Table of minimum direct gap and ionisation energy: films with (100) faces

Using SIESTA and PBE, the minimum direct gap and ionisation energy were calculated for 16 films with (100) faces. The results are tabulated below. Structural relaxation was carried out beforehand with PBEsol, and the resulting structures were used without further change.

| crystal | crystal structure | film | minimum direct gap (eV) | ionisation energy (eV) |
|---|---|---|---|---|
| GaIn4P5(100) | Imm2 | 4.1 Å | 1.82 | 5.266 |
| Sr2MgB2S6(100) | C2/m | 9.7 Å | 1.60 | 4.016 |
| Ga2PN(100) | Pmn2_1 | 5.2 Å | 1.60 | 5.442 |
| Ga3SbAs2(100) | Imm2 | 8.3 Å | 1.11 | 4.696 |
| K5Br2Cl3(100) | Immm | 4.5 Å | 4.92 | 5.701 |
| HfGeO4(100) | I-4m2 | 5.7 Å | 2.70 | 6.270 |
| CdCu2GeSe4(100) | I-42m | 11.5 Å | 0.80 | 5.438 |
| Si3Ge2C(100) | I-4m2 | 3.7 Å, H-capped | 1.14 | 4.380 |
| AlGa4N5(100) | I-4 | 3.5 Å | 1.22 | 5.131 |
| ZrO2(100) | – | 8 Å, O at the surface | 3.57 | 7.142 |
| Sc3Al2N5(100) | C2/m | 17.6 Å | 0.95 | 3.727 |
| SiGeO4(100) | Cmmm | 12.1 Å | 2.68 | 7.959 |
| Zn2SeS(100) | Pmn2_1 | 5.8 Å | 2.97 | 6.107 |
| Si2Ge3Sn(100) | I-4m2 | 8.1 Å, H-capped | 0.96 | 4.339 |
| HfO2(100) | rutile | 4.8 Å | 4.60 | 7.526 |
| AlGa2As2N(100) | Imm2 | 3.7 Å | 0.45 | 4.747 |

The minimum direct gaps and ionisation energies broadly follow each other: where the minimum direct gap is larger, the ionisation energy is mostly higher too. Sr2MgB2S6(100) and CdCu2GeSe4(100) run counter to this tendency. Sr2MgB2S6(100) has the larger minimum direct gap of the two, 1.60 eV against 0.80 eV, but a lower ionisation energy, 4.016 eV against 5.438 eV. The largest minimum direct gap in the table belongs to K5Br2Cl3(100) (4.92 eV), and the smallest to AlGa2As2N(100) (0.45 eV).